Calculated values of the maximum gap near the Fermi level and substitution energy follow for 11 point defects in crystals that contain oxygen. The method is PBEsol, and the program is VASP 6.6.1.

| crystal | crystal structure | defect | max. gap near the Fermi level (eV) | substitution energy (eV) |
|---|---|---|---|---|
| BaSrTi2O6 | I4mm | F-doped, cell of 30 atoms | 1.91 | -0.6 |
| TiO2 | P4_2/mnm | Ce-doped, cell of 24 atoms | 1.82 | 0.1 |
| NbAlO4 | C2/m | Hf-doped, cell of 36 atoms | 3.43 | 0.6 |
| WMoO6 | P4mm | V-doped, cell of 32 atoms | 0.23 | 1.6 |
| Si2SnO6 | C2 | In-doped, cell of 36 atoms | 3.18 | 2.4 |
| RbYSO | Pmm2 | P-doped, cell of 32 atoms | 0.55 | 2.7 |
| GeO2 | P3_121 | In-doped, cell of 27 atoms | 2.90 | 3.5 |
| MgH2O2 | – | Li-doped, sheet, cell of 35 atoms | 3.23 | 4.3 |
| MgZnO2 | R-3m | N-doped, cell of 28 atoms | 2.11 | 5.1 |
| Mg3Zn2O5 | R-3m | P-doped, cell of 40 atoms | 1.11 | 7.2 |
| Ba2ZrTiO6 | Fm-3m | Bi-doped, cell of 40 atoms | 0.89 | 7.9 |

The highest substitution energy belongs to Bi-doped Ba2ZrTiO6 (7.9 eV), the lowest substitution energy to F-doped BaSrTi2O6 (-0.6 eV). No clear connection between the substitution energy and the maximum gap near the Fermi level can be seen here. For the 3 crystals that contain magnesium, the substitution energy averages 5.5 eV, compared with 2.3 eV for all others. The energies listed are those of neutral defects, where atoms are exchanged with the pure elements.